The density of states near the Fermi level, maximum shift of a host atom and defect formation energy of 15 point defects in crystals that contain carbon are given in the table below. None of these values is measured: each was calculated with PBE in Quantum ESPRESSO.

```
crystal     crystal structure                                                                      defect  DOS within 0.4 eV of the Fermi level (states/eV per atom)  max. shift of a host atom (Å)  defect formation energy (eV)
Hf4C3N                  Pm-3m                                                 C vacancy, cell of 31 atoms                                                       0.20                           0.09                         1.510
Si5C                     C2/m                                  Si vacancy (site 4 of 5), cell of 23 atoms                                                       0.20                           1.61                         2.247
Si2GeC                  P-4m2  Ge-on-Si antisite, −1% biaxial strain in the (001) plane, cell of 32 atoms                                                       0.19                           0.08                         0.555
Ti2CN                  P4/mmm                                                 N vacancy, cell of 31 atoms                                                       0.31                           0.11                         2.684
MoSi2C3                  P3m1                                           Cu interstitial, cell of 25 atoms                                                       0.31                           0.12                         2.893
Si4Ge3C                 P-43m                                                Ge vacancy, cell of 31 atoms                                                       0.25                           0.47                         1.837
TaSiC2                   P3m1                                           Ta interstitial, cell of 37 atoms                                                       0.33                           0.39                         4.904
TiTa3C4                 Pm-3m                                  C vacancy (next to 6 Ta), cell of 31 atoms                                                       0.33                           0.09                         0.477
Zr2HfCN2                 P3m1                         N vacancy (next to 3 Hf and 3 Zr), cell of 23 atoms                                                       0.30                           0.06                         3.151
Hf3TaNb2C6              P-3m1                                  Hf vacancy (site 1 of 2), cell of 35 atoms                                                       0.25                           0.07                         6.409
Ba3C                 P6_3/mcm                                            H interstitial, cell of 25 atoms                                                       0.87                           0.16                        -0.826
Zr2CN                   P-3m1                                   C vacancy (site 1 of 2), cell of 35 atoms                                                       0.28                           0.13                         1.327
TiMoC2                   R-3m                                                 C vacancy, cell of 27 atoms                                                       0.38                           0.13                        -0.351
ZrTiC2                   R-3m                                         Ti-on-Zr antisite, cell of 28 atoms                                                       0.17                           0.06                         0.205
ZrHfC2                   R-3m                                           Hf interstitial, cell of 29 atoms                                                       0.24                           0.45                        10.149
```

Knowing the defect formation energy of a crystal in this table does not say much about its density of states near the Fermi level. For the 4 crystals that contain hafnium, the average defect formation energy comes to 5.305 eV, against 1.450 eV for the remaining crystals. The defect formation energy is highest for the Hf interstitial in ZrHfC2, at 10.149 eV, and lowest for the H interstitial in Ba3C, at -0.826 eV. Only neutral defects are considered, and their energies assume that atoms are exchanged with the pure elements.